The table covers 8 arsenic-doped crystals. Their distance to the site's neighbours and maximum gap near the Fermi level were obtained from calculations with PBEsol in VASP 6.6.1.

| crystal | crystal structure | defect | mean distance to neighbours (Å) | max. gap near the Fermi level (eV) |
|---|---|---|---|---|
| SiO2 | C2 | As-doped, cell of 36 atoms | 2.284 | 2.43 |
| ScAlCO | R-3m | As-doped, cell of 32 atoms | 2.297 | 0.22 |
| La3CuGeSe7 | P6_3 | As-doped, cell of 24 atoms | 2.326 | 1.04 |
| Al3InSb4 | P-43m | As-doped, cell of 32 atoms | 2.546 | 0.80 |
| MoSe2 | – | As-doped, sheet, cell of 36 atoms | 2.556 | 1.53 |
| WSe2 | – | As-doped, sheet, cell of 36 atoms | 2.558 | 1.60 |
| Sc2TeSe2 | – | As-doped, sheet, cell of 35 atoms | 2.821 | 0.81 |
| Sb4Te3Se3 | – | As-doped, sheet, cell of 20 atoms | 2.971 | 0.37 |

As-doped Sb4Te3Se3 marks the upper end of the distance to the site's neighbours range with 2.971 Å, and As-doped SiO2 the lower end with 2.284 Å. No systematic dependence of the maximum gap near the Fermi level on the distance to the site's neighbours is apparent. The mean distance to the site's neighbours is 2.646 Å for the 5 crystals that contain selenium and 2.376 Å for all others.